Listed below are 10 sheets that contain indium together with their mean nearest-neighbour distance and band gap. These quantities were computed at the LDA level, and VASP 6.6.1 was used for all calculations.

<table>
<tr><th>crystal</th><th>form</th><th>mean nearest-neighbour distance (Å)</th><th>band gap (eV)</th></tr>
<tr><td>In2SnTe4</td><td>single layer</td><td>2.93</td><td>0.000</td></tr>
<tr><td>InBiTe3</td><td>single layer</td><td>2.95</td><td>0.000</td></tr>
<tr><td>NbInS3</td><td>single layer</td><td>2.38</td><td>0.000</td></tr>
<tr><td>InBiSe3</td><td>single layer</td><td>2.74</td><td>0.000</td></tr>
<tr><td>ZnIn2S4</td><td>single layer</td><td>2.40</td><td>0.000</td></tr>
<tr><td>InGeBiSe4</td><td>single layer</td><td>2.72</td><td>0.236</td></tr>
<tr><td>InSbTe2S</td><td>single layer</td><td>2.81</td><td>0.397</td></tr>
<tr><td>GaInSe2</td><td>4 layers</td><td>2.53</td><td>0.514</td></tr>
<tr><td>In4N3Cl3</td><td>single layer</td><td>2.21</td><td>1.009</td></tr>
<tr><td>InTe</td><td>turned 180°, Te over Te</td><td>2.78</td><td>1.230</td></tr>
</table>

No clear relation between the mean nearest-neighbour distance and the band gap is apparent in this table.